# Energy above the bulk and band gap computed for sheets that contain iodine

The table below lists the energy above the bulk and band gap of 10 sheets that contain iodine, all calculated with PBE+D3(BJ) in VASP 6.6.1.

```
crystal            form  energy above the bulk (J/m²)  band gap (eV)
IrAsI          4 layers                          0.83          0.000
Bi2I5Br        4 layers                          0.20          2.127
Cd2AsI     single layer                          0.27          0.343
SnPbI4         2 layers                          0.21          2.108
Ag4I2BrCl  single layer                          0.33          1.893
TaMoAs2I2      2 layers                          0.93          0.000
Hg2PI          2 layers                          0.31          0.000
CdGeI4         2 layers                          0.22          1.873
PbI2           2 layers                          0.20          2.451
KYI2F2         2 layers                          0.80          0.000
```

For the 3 crystals that contain arsenic, the mean energy above the bulk comes to 0.68 J/m², and for the rest it comes to 0.32 J/m². As a rule, though not in every case, the crystals with a higher energy above the bulk are those with a smaller band gap. Ag4I2BrCl and Cd2AsI go against this tendency: with an energy above the bulk of 0.33 J/m², Ag4I2BrCl exceeds Cd2AsI (0.27 J/m²) in this respect, yet its band gap, 1.893 eV, is larger than that of Cd2AsI, 0.343 eV.